The table lists 6 crystals that contain phosphorus. For each one it gives the volume per atom and shear modulus. All values were calculated with PET-OMat-S in UPET.

```
crystal,volume per atom (Å³),shear modulus (GPa)
InP (WC type),22.225,18.36
Al5Sb2As2P (R3m),25.510,33.97
Al5InP6 (P3m1),21.728,42.79
Na6BiP (P-6m2),27.823,9.76
CeFeRuP2 (I-4m2),15.438,83.81
WP (WC type),14.601,145.45
```

In most cases, the crystal with the larger volume per atom has the lower shear modulus. The tendency does not hold for Al5Sb2As2P and InP. With 25.510 Å³ against 22.225 Å³, Al5Sb2As2P has the larger volume per atom, but with 33.97 GPa against 18.36 GPa, its shear modulus is higher. At the top for volume per atom stands Na6BiP, with 27.823 Å³. At the bottom stands WP, with 14.601 Å³.